A table of electron affinity, band gap and ionisation energy for films that contain indium

This table gathers calculated values of electron affinity, band gap and ionisation energy for 10 films that contain indium. The calculations used RPBE and were run in VASP. Before the calculations, the structures were relaxed using PBE.

\begin{tabular}{lrrrrr}
\hline
crystal & crystal structure & film & electron affinity (eV) & band gap (eV) & ionisation energy (eV) \\
\hline
Sc4AlInN6(010) & Cmmm & 6.7 Å & 2.502 & 1.0 & 3.517 \\
YIn3O6(0001) & – & 10 Å, Y at the surface & 1.735 & 1.8 & 3.537 \\
YScIn2N4(11-20) & – & 7 Å, Y at the surface & 2.800 & 1.2 & 3.987 \\
InCu3O2(0001) & R-3m & 9.8 Å & 4.116 & 0.2 & 4.305 \\
GaInSbAs(11-20) & R3m & 6.6 Å & 4.436 & 0.3 & 4.691 \\
GaIn4As5(100) & Imm2 & 8.6 Å & 3.944 & 0.9 & 4.843 \\
InBP2(11-20) & R3m & 7.4 Å & 4.263 & 0.6 & 4.896 \\
InN(110) & zinc blende & 7.1 Å & 4.465 & 0.6 & 5.102 \\
AlGaInAs3(010) & Imm2 & 4.2 Å & 3.732 & 1.4 & 5.135 \\
In2O3(0001) & – & 10 Å, In at the surface & 4.802 & 1.4 & 6.227 \\
\hline
\end{tabular}

Crystals with a larger electron affinity tend to have a higher ionisation energy as well. The trend does not hold for GaInSbAs(11-20) and AlGaInAs3(010). Although GaInSbAs(11-20) has the larger electron affinity (4.436 eV versus 3.732 eV), its ionisation energy of 4.691 eV is lower than the 5.135 eV of AlGaInAs3(010). In2O3(0001) shows the highest ionisation energy in the table, at 6.227 eV, while Sc4AlInN6(010) shows the lowest, at 3.517 eV.